Crystals of space group P4/mmm that contain oxygen: band gap and effective electron mass

We calculated the band gap and effective electron mass of 8 crystals of space group P4/mmm that contain oxygen. The method was AM05. The calculations ran in SIESTA. These calculations start from structures relaxed with r2SCAN. The mean atomic mass is not a result of the calculations. It follows from the formula. With AM05, calculated band gaps usually come out below the measured values. Whether all of these crystals can be made is not answered by such calculations. Some of them have only been studied on paper.

| crystal | mean atomic mass (u) | band gap (eV) | electron mass (mₑ) |
|---|---|---|---|
| Sr2InPO6 | 41.70 | 0.367 | 0.26 |
| Sr2NbAlO6 | 39.11 | 0.398 | 0.39 |
| Ba2TiPbO6 | 62.57 | 0.568 | 0.28 |
| Sr2TaInO6 | 56.70 | 0.828 | 0.43 |
| Ba2ZrTiO6 | 50.97 | 2.180 | 0.58 |
| Ba2TiSnO6 | 53.72 | 2.253 | 0.39 |
| Cs2SrV4O12 | 39.43 | 2.608 | 2.29 |
| Ba2ZrHfO6 | 64.04 | 3.166 | 0.49 |

- As a rule, a larger band gap goes with a larger effective electron mass in this table.
- Not every pair follows the trend. For Ba2TiSnO6, the band gap is 2.253 eV and the effective electron mass is 0.39 mₑ. For Sr2TaInO6, they are 0.828 eV and 0.43 mₑ. So Ba2TiSnO6 has the larger band gap but the smaller effective electron mass.
- 4 crystals in the table contain strontium. Their mean band gap is 1.050 eV. The mean for the others is 2.042 eV.